We calculated the Poisson's ratio, elastic constant C44, minimum optical phonon frequency and volume per atom of 16 crystals of space group P3m1 with PET-OMAD-S+D3(BJ). The runs were done in UPET. The table below collects the results.

| crystal | Poisson's ratio | C44 (GPa) | min. optical phonon at Γ (cm⁻¹) | volume per atom (Å³) |
|---|---|---|---|---|
| W4TeS7 | 0.23 | 28 | 21.20 | 17.258 |
| W2Mo2TeS7 | 0.24 | 27 | 22.74 | 17.152 |
| Mg6TeSe3S2 | 0.38 | 11 | 24.47 | 25.095 |
| MgZn5Te3S3 | 0.33 | 20 | 26.82 | 23.261 |
| Zn3Te2S | 0.31 | 22 | 35.26 | 24.122 |
| Ga6As5P | 0.27 | 32 | 36.14 | 21.548 |
| In2AsP | 0.32 | 23 | 43.42 | 25.986 |
| Ga2AsP | 0.28 | 33 | 56.62 | 20.728 |
| Zn2BrN | 0.39 | 1 | 65.47 | 16.779 |
| Al2AsP | 0.30 | 31 | 74.39 | 21.065 |
| Zn2IN | 0.39 | 0 | 74.52 | 18.480 |
| Sc2AlInN4 | 0.37 | 50 | 75.95 | 13.202 |
| Si4SnC5 | 0.20 | 121 | 99.04 | 11.197 |
| Sc2Al3GaN6 | 0.21 | 142 | 106.27 | 9.226 |
| ScInN2 | 0.36 | 44 | 114.97 | 14.463 |
| TiSi3C4 | 0.27 | 68 | 121.03 | 10.777 |

The elastic constant C44 reaches its maximum of 142 GPa for Sc2Al3GaN6. Its minimum, 0 GPa, belongs to Zn2IN. In most cases, the crystals with a larger volume per atom have a lower elastic constant C44.

Ga6As5P and Zn2BrN run against this trend. Ga6As5P has the larger volume per atom (21.548 Å³ against 16.779 Å³). Yet its elastic constant C44 is higher (32 GPa against 1 GPa). For the 3 crystals that contain scandium, the elastic constant C44 averages 79 GPa. For the others, it averages 32 GPa. The elastic constant C44 varies without a steady direction in Al2AsP 31 GPa, Ga2AsP 33 GPa, In2AsP 23 GPa, where one element goes down its group. Some of these crystals exist only on paper. The calculations do not show which of them can be made.